This table contains calculated substitution energy, maximum atomic spin moment, gap between filled and empty levels and distance to the site's neighbours for 7 point defects in crystals that contain nickel. Method: r2SCAN+rVV10. Program: unnamed code.

```
crystal  crystal structure                      defect  substitution energy (eV)  max. spin moment of an atom (μB)  gap between filled and empty levels (eV)  mean distance to neighbours (Å)
NiO2             CdI2 type  Co-doped, cell of 54 atoms                     -0.40                              0.84                                       0.8                            1.856
TiNiO3                 R-3  Al-doped, cell of 40 atoms                     -3.65                              1.58                                       0.0                            1.937
NiMoO4                P2/c  Ga-doped, cell of 24 atoms                     -1.32                              1.59                                       0.0                            1.982
GeNi2O4             spinel  Cl-doped, cell of 56 atoms                      3.87                              1.68                                       0.3                            2.278
BaNiO2                Cmcm  Fe-doped, cell of 32 atoms                     -0.02                              2.38                                       0.0                            1.861
MnNiF6                 R-3  Sn-doped, cell of 32 atoms                      0.00                              2.65                                       1.8                            1.963
MnNiHO3             Cmc2_1  Au-doped, cell of 24 atoms                      5.12                              3.37                                       1.3                            2.150
```

A larger gap between filled and empty levels mostly goes with a higher substitution energy in this set. Against the trend, Co-doped NiO2, although its gap between filled and empty levels (0.8 eV) is larger than that of Cl-doped GeNi2O4 (0.3 eV), has a substitution energy of -0.40 eV, which is lower than the 3.87 eV of Cl-doped GeNi2O4.

The energies listed are for neutral defects, with the pure elements as the reservoir for exchanged atoms.